For this exercise we calculated the defect formation energy, gap between filled and empty levels, outward shift of the neighbours and maximum shift of a host atom of 7 carbon vacancies with PBEsol, using VASP 6.6.1, and collected the results in the table.

| crystal | crystal structure | defect | defect formation energy (eV) | gap between filled and empty levels (eV) | mean outward shift of neighbours (Å) | max. shift of a host atom (Å) |
|---|---|---|---|---|---|---|
| CO2 | P4_12_12 | C vacancy, cell of 23 atoms | 5.12 | 0.13 | 0.05 | 0.115 |
| Si4GeC5 | P3m1 | C vacancy (site 1 of 5), cell of 39 atoms | 4.03 | 0.10 | 0.04 | 0.086 |
| Al4C3 | R-3m | C vacancy (5-fold site), +1.5% biaxial strain in the (0001) plane, cell of 48 atoms | 2.64 | 0.00 | 0.02 | 0.206 |
| GeC | R3m | C vacancy (site 5 of 5), cell of 29 atoms | 3.22 | 0.00 | −0.07 | 0.114 |
| TiSiC2 | P3m1 | C vacancy (next to 1 Si and 3 Ti), cell of 35 atoms | 0.96 | 0.00 | −0.14 | 0.206 |
| ZnCdC4S4N4 | I-4 | C vacancy, cell of 27 atoms | 1.86 | 0.62 | −0.30 | 0.997 |
| SiSnC | P3m1 | C vacancy (next to 1 Si), cell of 23 atoms | 0.27 | 0.00 | −0.54 | 0.538 |

Of the crystals in the table, the C vacancy in ZnCdC4S4N4 has the largest maximum shift of a host atom, 0.997 Å, and the C vacancy in Si4GeC5 has the smallest, 0.086 Å. Compare the maximum shift of a host atom with the defect formation energy: where the first is larger, the second is usually lower. The tendency does not hold for the C vacancy in CO2 and the C vacancy in Si4GeC5. The maximum shift of a host atom of the C vacancy in CO2 is larger, 0.115 Å against 0.086 Å, but its defect formation energy, 5.12 eV, is higher than that of the C vacancy in Si4GeC5, 4.03 eV. These are neutral defects. The energies assume that atoms are exchanged with the pure elements.